Listed below are 12 single layers that contain sulfur and their electron affinity and ionisation energy, each computed in GPAW with HSE06@PBE. The geometries were taken from an earlier relaxation with PBEsol.

| crystal | electron affinity (eV) | ionisation energy (eV) |
|---|---|---|
| Pb2SeS | 2.8 | 4.7 |
| SnS | 2.8 | 4.7 |
| BiSb3Te2Se2S2 | 4.3 | 5.4 |
| As4Se5S | 4.3 | 5.5 |
| Sb4Se5S | 4.6 | 5.5 |
| AlHS2 | 3.1 | 6.0 |
| Hf2Se3S | 4.7 | 6.0 |
| Bi4Se5S | 4.8 | 6.2 |
| Hf3Se2S4 | 4.7 | 6.3 |
| Ga4Se3S | 3.4 | 6.4 |
| Sn3Se2S4 | 4.9 | 6.6 |
| HfSn3S8 | 5.5 | 7.4 |

In general, the ionisation energy is higher where the electron affinity is larger. Compare Hf2Se3S and Ga4Se3S: the electron affinity is larger for Hf2Se3S (4.7 eV against 3.4 eV), whereas the ionisation energy of Hf2Se3S is lower (6.0 eV against 6.4 eV). This does not follow the tendency. BiSb3Te2Se2S2 and AlHS2 likewise depart from the tendency. The electron affinity of BiSb3Te2Se2S2 is larger (4.3 eV versus 3.1 eV), but its ionisation energy of 5.4 eV is lower than the 6.0 eV obtained for AlHS2.